We calculate mean nearest-neighbour distance and minimum direct gap for 12 crystals of two elements with rMS-RPBEl, running VASP, and list the results below.

```json
[
  {"crystal": "SiO2 (P4_12_12)", "mean nearest-neighbour distance (Å)": 1.622, "minimum direct gap (eV)": 6.2},
  {"crystal": "AlN (wurtzite)", "mean nearest-neighbour distance (Å)": 1.901, "minimum direct gap (eV)": 4.4},
  {"crystal": "TeO3 (R-3c)", "mean nearest-neighbour distance (Å)": 1.946, "minimum direct gap (eV)": 1.4},
  {"crystal": "GaN (zinc blende)", "mean nearest-neighbour distance (Å)": 1.955, "minimum direct gap (eV)": 1.7},
  {"crystal": "ZrO2 (P4_2/nmc)", "mean nearest-neighbour distance (Å)": 2.072, "minimum direct gap (eV)": 4.5},
  {"crystal": "ZrO2 (P2_1/c)", "mean nearest-neighbour distance (Å)": 2.090, "minimum direct gap (eV)": 4.0},
  {"crystal": "Au2S (Pn-3m)", "mean nearest-neighbour distance (Å)": 2.291, "minimum direct gap (eV)": 2.2},
  {"crystal": "TiS2 (Pca2_1)", "mean nearest-neighbour distance (Å)": 2.401, "minimum direct gap (eV)": 0.7},
  {"crystal": "HfS2 (Pca2_1)", "mean nearest-neighbour distance (Å)": 2.525, "minimum direct gap (eV)": 1.7},
  {"crystal": "ZrS2 (Pca2_1)", "mean nearest-neighbour distance (Å)": 2.544, "minimum direct gap (eV)": 1.5},
  {"crystal": "ZnTe (zinc blende)", "mean nearest-neighbour distance (Å)": 2.666, "minimum direct gap (eV)": 1.3},
  {"crystal": "Mg2Ge (antifluorite)", "mean nearest-neighbour distance (Å)": 2.788, "minimum direct gap (eV)": 1.2}
]
```

The mean nearest-neighbour distance is largest for Mg2Ge (2.788 Å) and smallest for SiO2 (1.622 Å). We see a general tendency for a larger minimum direct gap to go with a smaller mean nearest-neighbour distance. Not every pair follows the pattern. For Au2S and TeO3, the minimum direct gaps are 2.2 eV and 1.4 eV, so Au2S has the larger minimum direct gap, yet the mean nearest-neighbour distances are 2.291 Å and 1.946 Å, and the mean nearest-neighbour distance of Au2S is the larger one. Replacing one element by the next heavier member of its group changes the mean nearest-neighbour distance without a consistent direction: TiS2 2.401 Å, ZrS2 2.544 Å, HfS2 2.525 Å.